For each of 12 crystals of space group P3m1 that contain oxygen, the table lists the elastic constant C13, Young's modulus and longitudinal speed of sound. These are computed values, obtained with CHGNet 0.3.0 as implemented in the chgnet package.

| crystal | C13 (GPa) | Young's modulus (GPa) | longitudinal speed of sound (km/s) |
|---|---|---|---|
| ZrHfGeO6 | 219.62 | 183.3 | 6.60 |
| Mg5CoO6 | 81.19 | 86.4 | 6.77 |
| MgZn2O3 | 77.10 | 83.7 | 5.81 |
| MgZn4CdO6 | 81.08 | 81.7 | 5.28 |
| MgCoO2 | 71.95 | 78.0 | 5.77 |
| Cd5CoO6 | 69.98 | 61.4 | 4.42 |
| MgCo2O3 | 69.96 | 60.5 | 5.41 |
| MgCdCo4O6 | 81.85 | 53.3 | 4.93 |
| MgCuO2 | 88.14 | 51.4 | 5.46 |
| MgCd2O3 | 71.59 | 39.2 | 4.47 |
| CsYWMoO8 | 6.10 | 20.3 | 2.57 |
| FeCuSO | 60.15 | 13.9 | 4.23 |

No crystal in the table exceeds the elastic constant C13 of ZrHfGeO6, which is 219.62 GPa, and none falls below that of CsYWMoO8, which is 6.10 GPa. On the whole, a higher elastic constant C13 goes together with a higher longitudinal speed of sound in this table. Compare MgCdCo4O6 with MgCoO2. The elastic constant C13 of MgCdCo4O6 is higher (81.85 GPa against 71.95 GPa), while its longitudinal speed of sound is lower (4.93 km/s against 5.77 km/s), contrary to the tendency. Two crystals of nearly equal elastic constant C13, Mg5CoO6 at 81.19 GPa and MgCdCo4O6 at 81.85 GPa, have a clearly different longitudinal speed of sound, namely 6.77 km/s and 4.93 km/s.